The formation energy and density of states near the Fermi level shown below for 11 crystals that contain aluminium were calculated with PBE, with every run done in GPAW.

```
crystal     structure  formation energy (eV/atom)  DOS within 0.2 eV of the Fermi level (states/eV per atom)
LaAl3Au          I4mm                       −0.67                                                        0.3
TiTaAl3Ag        Amm2                       −0.20                                                        0.5
MnCr3AlGa        P4mm                       −0.10                                                        0.7
La2AlCu        P4/mmm                       −0.25                                                        0.9
Al2CuRh        P4/mmm                       −0.63                                                        0.3
TiAl2CoNi2       P3m1                       −0.60                                                        0.8
TiAl2Ni2W        Imm2                       −0.38                                                        1.0
TiCrAlC        P6_3mc                       −0.48                                                        0.6
Ti4TaAlGa4       C2/m                       −0.39                                                        0.7
Nb6AlIn          Pm-3                       −0.09                                                        1.5
Al3NiPt          P3m1                       −0.78                                                        0.2
```

Crystals with a higher formation energy tend to have a higher density of states near the Fermi level as well, though not without exceptions. TiTaAl3Ag goes against the trend when set beside TiAl2CoNi2. Its formation energy is higher, −0.20 eV/atom against −0.60 eV/atom, while its density of states near the Fermi level is lower, 0.5 states/eV per atom against 0.8 states/eV per atom. The highest density of states near the Fermi level in the table, 1.5 states/eV per atom, is found for Nb6AlIn. At the other end, Al3NiPt has the lowest density of states near the Fermi level, 0.2 states/eV per atom.